## Computed band gap, volume per atom and Debye temperature for crystals that contain hydrogen

This table lists the band gap, volume per atom and Debye temperature of 8 crystals that contain hydrogen, calculated with PBEsol in VASP.

| crystal | structure | band gap (eV) | volume per atom (Å³) | elastic Debye temperature (K) |
|---|---|---|---|---|
| MgH2 | Pnma | 1.7 | 8.088 | 711 |
| Zr3TiH8 | I4/mmm | 0.0 | 8.462 | 388 |
| RbMnH3 | cubic perovskite | 1.1 | 12.641 | 420 |
| KNaH2 | P4/mmm | 2.3 | 18.266 | 384 |
| SrPH | R3m | 0.6 | 20.020 | 334 |
| Ba2AlGaSi2H2 | Cm | 0.5 | 20.088 | 371 |
| BaAsH | R3m | 0.5 | 24.982 | 220 |
| CsKHCl | P4mm | 2.9 | 32.882 | 159 |

Among these, MgH2 has the highest Debye temperature (711 K) and CsKHCl has the lowest Debye temperature (159 K). There is a general tendency here: the volume per atom is mostly smaller where the Debye temperature is higher. RbMnH3 and Zr3TiH8 go against the trend. With 420 K against 388 K, RbMnH3 has the higher Debye temperature, yet its volume per atom of 12.641 Å³ is larger than the 8.462 Å³ of Zr3TiH8.